# Minimum direct gap and electron affinity across a set of films that contain fluorine

For 9 films that contain fluorine, we calculated the minimum direct gap and electron affinity with PBE in GPAW, and the results are listed in the table. Keep in mind that the structures were not relaxed with the same method: the relaxation was done with PBEsol.

| crystal | crystal structure | film | minimum direct gap (eV) | electron affinity (eV) |
|---|---|---|---|---|
| K2SiF6(110) | Fm-3m | 8.6 Å | 6.51 | 1.572 |
| KF(001) | rock salt | 21.2 Å | 5.03 | 0.714 |
| LiF(110) | rock salt | 15.6 Å | 6.11 | 1.035 |
| LiAuF6(10-10) | R-3 | 5.8 Å | 0.54 | 7.232 |
| SrF2(110) | fluorite | 10.2 Å | 5.50 | 0.935 |
| K2MgH2F2(001) | I4/mmm | 6.6 Å | 3.74 | 0.817 |
| CsBrF6(11-20) | R-3 | 11.9 Å | 3.88 | 4.323 |
| CaHfO2F2(11-20) | R3m | 7.4 Å | 4.16 | 1.457 |
| CsScF4(100) | I-4m2 | 4.1 Å | 6.10 | 1.702 |

Knowing the electron affinity of a crystal here tells you little about its minimum direct gap. Of all the crystals listed, LiAuF6(10-10) has the largest electron affinity (7.232 eV) and KF(001) the smallest (0.714 eV).